## Films that contain arsenic compared by work function, band gap and mean nearest-neighbour distance

The table lists work function, band gap and mean nearest-neighbour distance for 10 films that contain arsenic, all calculated at the PBEsol level with Quantum ESPRESSO.

```
crystal             crystal structure                    film  work function (eV)  band gap (eV)  mean nearest-neighbour distance (Å)
NiAs(11-20)                         –  7 Å, Ni at the surface               4.984          0.000                                2.332
KSnAs(10-10)                   P6_3mc                  10.7 Å               3.103          0.000                                2.867
CaPd2As2(100)                  I4/mmm                   8.6 Å               4.188          0.000                                2.573
Fe2AsI(11-20)                   P-6m2                   5.6 Å               4.964          0.000                                2.355
Ta3Mo3As2N4(10-10)                  –  7 Å, As at the surface               4.888          0.000                                2.210
BaRu2As2(101)                  I4/mmm                   7.8 Å               4.224          0.000                                2.591
NiAs2(100)                       Pnnm                   4.7 Å               4.838          0.000                                2.248
B5Sb2AsP2(11-20)                  R3m                   5.2 Å               5.281          0.000                                1.990
Nb6AsP5(010)                     Imm2                  15.1 Å               4.605          0.000                                2.493
Ca4SbAsO(100)                    I4mm                   6.8 Å               3.443          0.000                                2.542
```

The mean nearest-neighbour distance ranges from 1.990 Å for B5Sb2AsP2(11-20) to 2.867 Å for KSnAs(10-10). The mean nearest-neighbour distance mostly runs against the work function here, with some exceptions. NiAs(11-20) and Ta3Mo3As2N4(10-10) go against this: NiAs(11-20) has the larger work function (4.984 eV against 4.888 eV), yet its mean nearest-neighbour distance is larger, 2.332 Å against 2.210 Å.